# Results for crystals that contain lead: density and shear modulus

We calculated the density and shear modulus of 18 crystals that contain lead with SevenNet-0, using SevenNet 0.13.0. The results are collected in the table.

| crystal | density (g/cm³) | shear modulus (GPa) |
|---|---|---|
| Cd3PbSe4 (R3m) | 5.6 | 8.8 |
| Ge7Pb (P3m1) | 5.6 | 9.3 |
| AuSi2Pb2 (Aea2) | 9.5 | 10.2 |
| BaPbF6 (R-3m) | 5.7 | 12.3 |
| Mg2Pb (antifluorite) | 5.1 | 13.6 |
| BaPbSeS (R3m) | 5.9 | 14.5 |
| Pb2SeS (P4/mmm) | 7.6 | 21.1 |
| Pb2TeSe (P4/mmm) | 7.8 | 21.2 |
| Ca6SnPbO2 (Fm-3m) | 4.3 | 28.0 |
| BaRu2PbO6 (Imm2) | 8.1 | 36.1 |
| CaTi2PbO6 (Pmm2) | 5.3 | 36.6 |
| Sr2RuPbO6 (P4/mmm) | 6.6 | 48.1 |
| BaSrPb2O6 (Cmmm) | 7.6 | 50.0 |
| Ba2CaNb4PbO12 (I4/mmm) | 6.5 | 59.3 |
| Sr2TiPbO6 (Fm-3m) | 6.3 | 63.2 |
| Sr2HfPbO6 (P4/mmm) | 7.3 | 71.6 |
| Ti2SnPbO6 (Fm-3m) | 6.9 | 82.5 |
| Si2GePbO8 (C2/m) | 6.5 | 99.2 |

- The density ranges from 4.3 g/cm³ for Ca6SnPbO2 to 9.5 g/cm³ for AuSi2Pb2.
- We see no clear connection between the density and the shear modulus of these crystals.
- The 3 crystals that contain calcium have a mean density of 5.4 g/cm³. For the others, the mean is 6.8 g/cm³.